Calculations with LDA in VASP were carried out for 11 crystals of four elements, and the resulting elastic constant C11, Poisson's ratio and minimum optical phonon frequency are tabulated below.

```
crystal            C11 (GPa)  Poisson's ratio  min. optical phonon at Γ (cm⁻¹)
Sc2AlGaO6 (P-6m2)        338           0.3008                           128.18
MgZnSn2O6 (R3)           313           0.3215                           135.52
ScZnInO4 (R3m)           268           0.3512                            81.12
AlIn4As2P3 (R3m)         120           0.2924                            34.59
FeCoNiPt (P4mm)          469           0.2987                           112.83
NaAlSeS (R3m)             59           0.4058                            45.50
ZnCdSn2O6 (R3)           302           0.3620                           116.14
Al3SbAsP (P3m1)          126           0.2737                            53.32
YInAg2Se4 (I-4)           62           0.4408                            20.33
Na2TaNbO6 (R3)           263           0.2799                            85.36
CsKCdSe2 (P-4m2)          41           0.3621                            58.26
```

Where the minimum optical phonon frequency is higher, the elastic constant C11 is usually higher too. This does not hold for CsKCdSe2 and AlIn4As2P3. The minimum optical phonon frequency of CsKCdSe2 is higher, 58.26 cm⁻¹ against 34.59 cm⁻¹, while its elastic constant C11 is lower, 41 GPa against 120 GPa.

The tendency is likewise not followed by MgZnSn2O6 when compared with FeCoNiPt. With 135.52 cm⁻¹ against 112.83 cm⁻¹, the minimum optical phonon frequency of MgZnSn2O6 is higher, while its elastic constant C11 of 313 GPa is lower than the elastic constant C11 of 469 GPa found for FeCoNiPt. MgZnSn2O6 has the highest minimum optical phonon frequency of the table, 135.52 cm⁻¹, and YInAg2Se4 the lowest, 20.33 cm⁻¹. No statement on whether these crystals can be made is implied by the calculations. Some of them have not been made and exist only on paper.